Below are density, mean nearest-neighbour distance and band gap of 7 crystals that contain selenium. The values come from PBE+D3(BJ) calculations run in the unnamed code.

| crystal | density (g/cm³) | mean nearest-neighbour distance (Å) | band gap (eV) |
|---|---|---|---|
| SeS2 (C2) | 3.346 | 2.1414 | 1.368 |
| MoSeS (P3m1) | 6.199 | 2.4540 | 0.211 |
| TiPtTeSe3 (Cm) | 7.623 | 2.5117 | 0.000 |
| TaMo2SnSe6S2 (P-6m2) | 6.916 | 2.5746 | 0.000 |
| Zr2SeS3 (P3m1) | 4.410 | 2.5771 | 0.380 |
| HfSnSe2S2 (Cm) | 6.026 | 2.6052 | 0.624 |
| PtMoTe2Se2 (P3m1) | 8.768 | 2.6058 | 0.000 |

A larger band gap generally goes with a lower density, though not in every case. HfSnSe2S2 and Zr2SeS3 break the pattern. Band gap: 0.624 eV for HfSnSe2S2, 0.380 eV for Zr2SeS3. Density: 6.026 g/cm³ for HfSnSe2S2, 4.410 g/cm³ for Zr2SeS3, so the density of HfSnSe2S2 is higher.